Calculated defect formation energy, density of states near the Fermi level and maximum shift of a host atom of tantalum vacancies

Calculated values of defect formation energy, density of states near the Fermi level and maximum shift of a host atom are given below for 9 tantalum vacancies. All were obtained with PBEsol in the unnamed plane-wave code.

| crystal | crystal structure | defect | defect formation energy (eV) | DOS within 0.4 eV of the Fermi level (states/eV per atom) | max. shift of a host atom (Å) |
|---|---|---|---|---|---|
| ZrTa5C6 | P-3m1 | Ta vacancy (site 1 of 3), cell of 47 atoms | 5.937 | 0.27 | 0.08 |
| TiTaNb2C4 | P2/m | Ta vacancy, cell of 31 atoms | 5.915 | 0.29 | 0.08 |
| Hf2Ta3C5 | Immm | Ta vacancy (site 2 of 2), cell of 29 atoms | 5.536 | 0.22 | 0.07 |
| TaNbC2 | R-3m | Ta vacancy, cell of 27 atoms | 4.616 | 0.29 | 0.11 |
| Ta6AlSiC4 | P-6m2 | Ta vacancy (site 3 of 3), cell of 47 atoms | 4.574 | 0.32 | 0.09 |
| TaWSi4 | Cmmm | Ta vacancy, cell of 35 atoms | 3.911 | 0.28 | 0.13 |
| Ta4Co3 | P6/mmm | Ta vacancy (15-fold site), cell of 27 atoms | 3.401 | 1.07 | 0.14 |
| Ta5As4 | I4/m | Ta vacancy (12-fold site), cell of 26 atoms | 2.194 | 0.44 | 0.06 |
| Ta5Si3 | P6_3/mcm | Ta vacancy (8-fold site), cell of 31 atoms | 1.965 | 0.67 | 0.11 |

On the whole, the defect formation energy is lower where the density of states near the Fermi level is higher, although the tendency is not strict. An exception is seen for the Ta vacancy in TiTaNb2C4 and the Ta vacancy in TaWSi4: the Ta vacancy in TiTaNb2C4 has the higher density of states near the Fermi level of the two (0.29 states/eV per atom against 0.28 states/eV per atom), yet its defect formation energy is higher (5.915 eV against 3.911 eV).

The defects are neutral, and their energies are given for atoms exchanged with the pure elements.